Here we collect 10 crystals that contain lanthanum and their elastic constant C33, longitudinal speed of sound and Poisson's ratio. Every value was calculated with PET-OMat-S, using UPET.

```
crystal     structure  C33 (GPa)  longitudinal speed of sound (km/s)  Poisson's ratio
LaSc2FeO6          R3     190.33                                6.72            0.319
La2AlFeO6      P4/mmm     270.47                                6.38            0.168
La2AlGaNi8      P-6m2     248.52                                5.01            0.314
LaMnCoGe2       I-4m2     129.31                                4.67            0.273
LaFe5          P6/mmm     167.43                                4.47            0.292
LaMg2Pd9         R-3m     198.97                                4.22            0.387
NaLi2LaSb2      P-3m1      63.80                                4.06            0.188
LaZnAuSb2        P3m1      64.75                                3.30            0.295
ThLaAg4        P6/mmm      69.40                                3.19            0.346
La2ZnPt        P4/mmm      66.53                                2.99            0.386
```

- Of all crystals in the table, LaSc2FeO6 has the highest longitudinal speed of sound (6.72 km/s) and La2ZnPt the lowest longitudinal speed of sound (2.99 km/s).
- There is a rough trend that the longitudinal speed of sound is higher where the elastic constant C33 is higher.
- The trend breaks for La2AlGaNi8 and LaSc2FeO6. La2AlGaNi8 has an elastic constant C33 of 248.52 GPa and LaSc2FeO6 one of 190.33 GPa, yet the longitudinal speed of sound is 5.01 km/s for La2AlGaNi8 and 6.72 km/s for LaSc2FeO6, so lower for La2AlGaNi8.
- Averaged over the 3 crystals that contain iron, the longitudinal speed of sound is 5.86 km/s. For the rest it is 3.92 km/s.